**Densities of states near the Fermi level of crystals of space group P4/mmm**

We ran SCAN calculations in VASP 6.6.1 for 17 crystals of space group P4/mmm. The table shows the resulting densities of states near the Fermi level. We did not relax the structures again here. They had already been relaxed with PBE. The mean atomic mass follows directly from each formula.

| crystal | mean atomic mass (u) | DOS within 0.2 eV of the Fermi level (states/eV per atom) |
|---|---|---|
| KNb2BiO6 | 52.99 | 0.430 |
| KGdCr2O6 | 39.63 | 0.308 |
| Al4PdIr | 67.76 | 0.415 |
| KLaNb2O6 | 45.98 | 0.286 |
| FeCo2Ni | 58.10 | 0.678 |
| Ba2FeNiO6 | 48.52 | 0.559 |
| BaHfTi2O6 | 50.75 | 0.483 |
| MnCrTl2Cl6 | 72.84 | 0.088 |
| Sr2NbBiO6 | 57.31 | 0.123 |
| HfNbO4 | 55.90 | 0.788 |
| TlH2F | 56.35 | 0.092 |
| Ca2TiCrO6 | 27.60 | 0.329 |
| InPt5P | 160.17 | 0.201 |
| Ba2NbAsO6 | 53.85 | 0.060 |
| CaIrSO2 | 59.27 | 0.742 |
| AlFeBi2O6 | 59.68 | 0.130 |
| TiAl2Co | 40.19 | 0.692 |

The density of states near the Fermi level ranges from 0.060 states/eV per atom for Ba2NbAsO6 to 0.788 states/eV per atom for HfNbO4. Knowing the mean atomic mass tells little about the density of states near the Fermi level here. The mean atomic mass of HfNbO4 (55.90 u) is close to that of TlH2F (56.35 u). The density of states near the Fermi level, however, is 0.788 states/eV per atom for HfNbO4 and 0.092 states/eV per atom for TlH2F.